Here you will find 10 films with (010) faces, each with its mean nearest-neighbour distance and surface energy. None of these values are measured. They come from PBEsol calculations run in the unnamed code.

```
crystal          crystal structure    film  mean nearest-neighbour distance (Å)  surface energy (J/m²)
W3Mo2(010)                    Fmmm   4.5 Å                               2.5699                    3.2
Hf2TiC3(010)                  Cmmm  13.5 Å                               2.2074                    1.9
Ti3SeS2(010)                    Cm   4.9 Å                               2.4225                    1.6
Th2SiGe(010)                Pmc2_1  11.7 Å                               2.8300                    1.6
LaTaO4(010)                   C2/c  11.4 Å                               1.9541                    1.2
AlGaO3(010)                     Cc   8.4 Å                               1.7307                    1.1
PdSe2(010)                    Pa-3   9.5 Å                               2.4505                    0.3
Mg2Zn3Te5(010)                 R3m   8.7 Å                               2.6295                    0.3
Ag2GeTeS2(010)                Imm2  17.8 Å                               2.3652                    0.3
GeSnSb2Te5(010)                 Cm   6.1 Å                               2.7759                    0.2
```

Sorting by mean nearest-neighbour distance does not put the crystals in any recognisable order of surface energy.